**Density, elastic constant C11 and elastic constant C12 across crystals of two elements**

Below are the density, elastic constant C11 and elastic constant C12 of 7 crystals of two elements. None of these numbers are measured. They come from PBE+U calculations done in VASP.

\begin{tabular}{lrrr}
\hline
crystal & density (g/cm³) & C11 (GPa) & C12 (GPa) \\
\hline
CuI (zinc blende) & 5.48 & 42.4 & 27 \\
CuBr (zinc blende) & 4.99 & 44.9 & 32 \\
CuCl (zinc blende) & 4.05 & 50.2 & 37 \\
HgSe (zinc blende) & 7.53 & 52.1 & 38 \\
CdSe (zinc blende) & 5.33 & 56.9 & 39 \\
Cu2S (Pn-3m) & 4.31 & 57.0 & 54 \\
Cu2O (Pn-3m) & 6.05 & 104.9 & 93 \\
\hline
\end{tabular}

In this table there is no clear relation between the density and the elastic constant C11.